The band gap and volume per atom given here for 17 crystals of space group R3m were obtained by calculation, using PBEsol+D3(BJ) as implemented in GPAW.

```
crystal,band gap (eV),volume per atom (Å³)
InBP2,0.0,17.285
BiSb,0.0,30.393
ZnGeN2,0.0,11.334
ZnSnN2,0.0,13.178
AlBP2,0.2,15.481
AlBAs2,0.2,17.709
GaAlSb2,0.5,27.979
Al2SbAs,0.6,25.205
Zn2TeSe,0.6,24.167
GaSe,0.8,23.116
ZnSiN2,0.8,10.281
AlInP2,1.2,22.215
GaAlP2,1.4,20.097
MgZnO2,1.6,11.628
MgZnSe2,1.7,23.439
Lu2O3,2.6,13.816
Al2O3,4.1,9.076
```

The volume per atom does not follow the band gap in any clear way here. The mean band gap is 2.8 eV for the 3 crystals that contain oxygen and 0.6 eV for all the others. With PBEsol+D3(BJ), calculated band gaps tend to be smaller than the measured values.